# A table of calculated density, volume per atom and elastic constant C33 for crystals of two elements

For 14 crystals of two elements, the density, volume per atom and elastic constant C33 were computed at the MACE-MPA-0 level with MACE 0.3.16. The values are given in the table.

```json
[
  {"crystal": "Si3C13", "structure": "P3m1", "density (g/cm³)": 3.35, "volume per atom (Å³)": 7.44, "C33 (GPa)": 405.78},
  {"crystal": "Sc2O3", "structure": "R-3c", "density (g/cm³)": 3.83, "volume per atom (Å³)": 11.95, "C33 (GPa)": 234.06},
  {"crystal": "NbAl5", "structure": "R-3c", "density (g/cm³)": 3.98, "volume per atom (Å³)": 15.86, "C33 (GPa)": 304.27},
  {"crystal": "SrGe2", "structure": "I4/mmm", "density (g/cm³)": 4.38, "volume per atom (Å³)": 29.41, "C33 (GPa)": 117.50},
  {"crystal": "CrSi2", "structure": "P6_422", "density (g/cm³)": 5.03, "volume per atom (Å³)": 11.90, "C33 (GPa)": 424.62},
  {"crystal": "Ge3Sb4", "structure": "P31c", "density (g/cm³)": 5.30, "volume per atom (Å³)": 31.54, "C33 (GPa)": 48.57},
  {"crystal": "MoSi2", "structure": "P6_222", "density (g/cm³)": 6.25, "volume per atom (Å³)": 13.47, "C33 (GPa)": 499.88},
  {"crystal": "VGa2", "structure": "P6_222", "density (g/cm³)": 7.01, "volume per atom (Å³)": 15.04, "C33 (GPa)": 252.67},
  {"crystal": "GePb4", "structure": "R-3m", "density (g/cm³)": 7.85, "volume per atom (Å³)": 38.13, "C33 (GPa)": 40.31},
  {"crystal": "Fe3Ni2", "structure": "R-3m", "density (g/cm³)": 8.10, "volume per atom (Å³)": 11.68, "C33 (GPa)": 337.15},
  {"crystal": "Ag2Hg", "structure": "P6/mmm", "density (g/cm³)": 11.77, "volume per atom (Å³)": 19.57, "C33 (GPa)": 135.43},
  {"crystal": "NbPt", "structure": "NiAs type", "density (g/cm³)": 12.46, "volume per atom (Å³)": 19.19, "C33 (GPa)": 273.32},
  {"crystal": "PtRu7", "structure": "P-6m2", "density (g/cm³)": 13.32, "volume per atom (Å³)": 14.07, "C33 (GPa)": 578.86},
  {"crystal": "Fe2Au3", "structure": "I4/mmm", "density (g/cm³)": 14.79, "volume per atom (Å³)": 15.77, "C33 (GPa)": 171.87}
]
```

Across the table, the elastic constant C33 mostly decreased where the volume per atom increased. Against this tendency, the volume per atom of PtRu7 (14.07 Å³) exceeded that of Fe3Ni2 (11.68 Å³), while the elastic constant C33 of PtRu7, at 578.86 GPa, was higher than that of Fe3Ni2, at 337.15 GPa. A further exception was found for NbAl5 and Sc2O3: NbAl5 had the larger volume per atom (15.86 Å³ against 11.95 Å³), yet its elastic constant C33 of 304.27 GPa was higher than the 234.06 GPa of Sc2O3. The calculations placed PtRu7 at the top of the range in elastic constant C33, with 578.86 GPa, and GePb4 at the bottom, with 40.31 GPa. Averaged over the 3 crystals that contain germanium, the elastic constant C33 was 68.79 GPa. The remaining crystals averaged 328.90 GPa.